Calculated effective electron mass and minimum direct gap are given for 6 crystals that contain potassium, using r2SCAN+D3(BJ) as implemented in VASP 6.6.1. Before the present calculations, each structure was relaxed with PBE. The mean atomic mass is not a calculated result but follows from the formula.

```
crystal,structure,mean atomic mass (u),electron mass (mₑ),minimum direct gap (eV)
K2CuBiI6,Fm-3m,111.2,0.21,1.371
K2CuBiBr6,Fm-3m,83.0,0.29,1.712
K2CuBiCl6,Fm-3m,56.3,0.39,1.942
KLaSn2O6,P4/mmm,51.1,0.22,2.276
CsKTeCl6,F-43m,56.9,0.67,3.073
K2CO3,C2/c,23.0,0.60,4.306
```

With 4.306 eV, the minimum direct gap of K2CO3 is the largest in the set. At the other end, K2CuBiI6 has 1.371 eV. Crystals with a larger minimum direct gap tend to have a lower mean atomic mass. This does not hold for CsKTeCl6 and K2CuBiCl6: CsKTeCl6 has the larger minimum direct gap (3.073 eV against 1.942 eV), but its mean atomic mass is higher (56.9 u against 56.3 u). A mean minimum direct gap of 1.675 eV is found for the 3 crystals that contain bismuth. The remaining crystals average 3.218 eV.